For 10 films with (100) faces that contain silicon, we calculated mean nearest-neighbour distance and surface energy with PET-OMAD-S, using UPET 0.3.1. The results are given in the following table.

```
crystal         crystal structure    film  mean nearest-neighbour distance (Å)  surface energy (J/m²)
SiO2(100)                P4_12_12   5.1 Å                                 1.63                    0.7
Mg2SiSnN4(100)                I-4   7.1 Å                                 1.86                    2.9
Si3GeC2(100)                 Imm2   6.4 Å                                 1.93                    1.7
Si5Ge3C2(100)               I-4m2   5.4 Å                                 2.10                    1.2
Ni2Si(100)                   Pnma   4.9 Å                                 2.29                    2.1
NiPtSi2(100)               Pmn2_1  14.0 Å                                 2.32                    1.8
LaSi2(100)               I4_1/amd   4.3 Å                                 2.55                    0.9
WMoSi2Ge2(100)               Cmmm   4.7 Å                                 2.56                    1.9
TiSi(100)                    Cmmm   9.1 Å                                 2.62                    1.7
NaAlSi(100)                P4/nmm   8.2 Å                                 2.69                    0.7
```

At the upper end of the mean nearest-neighbour distance column stands NaAlSi(100) with 2.69 Å. At the lower end stands SiO2(100) with 1.63 Å. The surface energy does not follow the mean nearest-neighbour distance in any evident way for this set of crystals. A similar mean nearest-neighbour distance does not imply a similar surface energy here. For LaSi2(100) the mean nearest-neighbour distance is 2.55 Å and the surface energy 0.9 J/m², for WMoSi2Ge2(100) the mean nearest-neighbour distance is 2.56 Å and the surface energy 1.9 J/m².